### Films that contain oxygen compared by density of states near the Fermi level, work function and mean nearest-neighbour distance

The following values of the density of states near the Fermi level, work function and mean nearest-neighbour distance refer to 6 films that contain oxygen and were obtained from r2SCAN+D3(BJ) calculations performed with the unnamed plane-wave code.

| crystal | crystal structure | film | DOS within 0.2 eV of the Fermi level (states/eV per atom) | work function (eV) | mean nearest-neighbour distance (Å) |
|---|---|---|---|---|---|
| Sc6In2O(111) | Fm-3m | 15.4 Å | 1.2 | 3.894 | 2.4205 |
| Zr3O2(10-11) | R-3c | 6.9 Å | 0.7 | 2.940 | 2.1610 |
| Ti6NO2(11-20) | P-31m | 5.1 Å | 1.2 | 3.459 | 1.9994 |
| Sr2Cu3O5(100) | Cmmm | 3.9 Å | 0.5 | 4.260 | 1.9840 |
| IrO2(100) | P4_2/mnm | 4.5 Å | 0.8 | 6.034 | 1.9302 |
| Ti2AlO5(001) | Cmcm | 19.3 Å | 0.5 | 3.167 | 1.8602 |

Comparing the mean nearest-neighbour distance with the work function across the table reveals no evident trend. With 6.034 eV, IrO2(100) shows the largest work function of the set, while Zr3O2(10-11), with 2.940 eV, shows the smallest.